Substitution energy and change in volume per atom for a set of germanium-doped crystals

We used the unnamed code with PBEsol to calculate the substitution energy and change in volume per atom of 7 germanium-doped crystals. The table shows the values.

| crystal | crystal structure | defect | substitution energy (eV) | change in volume (%) |
|---|---|---|---|---|
| Nb2WSi3C6 | P3m1 | Ge-doped, cell of 48 atoms | 3.1 | 3.098 |
| Al2CuO4 | spinel | Ge-doped, cell of 28 atoms | 2.6 | 1.241 |
| Ga2S3 | Cc | Ge-doped, cell of 30 atoms | 1.9 | 1.160 |
| AlGa | Pm | Ge-doped, cell of 32 atoms | 0.2 | 0.344 |
| Ti5Al2C3 | R-3m | Ge-doped, cell of 40 atoms | -0.7 | -0.564 |
| Ti2SnC | P6_3/mmc | Ge-doped, +1.6% biaxial strain in the (0001) plane, cell of 32 atoms | -0.1 | -0.820 |
| Cu2Sb | P4/nmm | Ge-doped, cell of 24 atoms | 0.2 | -1.803 |

The highest substitution energy in the table is that of Ge-doped Nb2WSi3C6, 3.1 eV. The lowest is that of Ge-doped Ti5Al2C3, -0.7 eV. Crystals with a higher substitution energy mostly have a larger change in volume per atom as well. Ge-doped Cu2Sb and Ge-doped Ti5Al2C3 go against this tendency. The substitution energy of Ge-doped Cu2Sb is higher (0.2 eV against -0.7 eV), yet its change in volume per atom is smaller (-1.803 % against -0.564 %).

The defects are neutral. Their energies are for atoms exchanged with the pure elements.